The table below lists the formation energy, transverse speed of sound and elastic constant C12 of 9 crystals that contain carbon, all calculated with SevenNet-l3i5 in SevenNet.

| crystal | structure | formation energy (eV/atom) | transverse speed of sound (km/s) | C12 (GPa) |
|---|---|---|---|---|
| MoSiC2 | P6_3mc | 0.20 | 3.47 | 202.03 |
| WMoC | I-4m2 | -0.05 | 2.46 | 189.71 |
| SiC | wurtzite | -0.27 | 6.22 | 152.70 |
| Si4PbC5 | R3m | 0.23 | 4.29 | 139.04 |
| Al4CSN2 | I-42m | -0.90 | 4.90 | 115.88 |
| TiSiC2 | P6_3mc | -0.13 | 4.01 | 108.41 |
| SnC | zinc blende | 0.75 | 3.17 | 102.99 |
| Si3Pb4C | P3m1 | 0.78 | 1.33 | 39.90 |
| Sn9C | I-4 | 0.28 | 1.27 | 38.29 |

No crystal here exceeds Si3Pb4C in formation energy, which reaches 0.78 eV/atom, and none falls below Al4CSN2, at -0.90 eV/atom. Crystals with a higher transverse speed of sound tend to have a lower formation energy. The tendency does not hold everywhere. Compared with WMoC, Si4PbC5 has a higher transverse speed of sound (4.29 km/s against 2.46 km/s) but a higher formation energy (0.23 eV/atom against -0.05 eV/atom).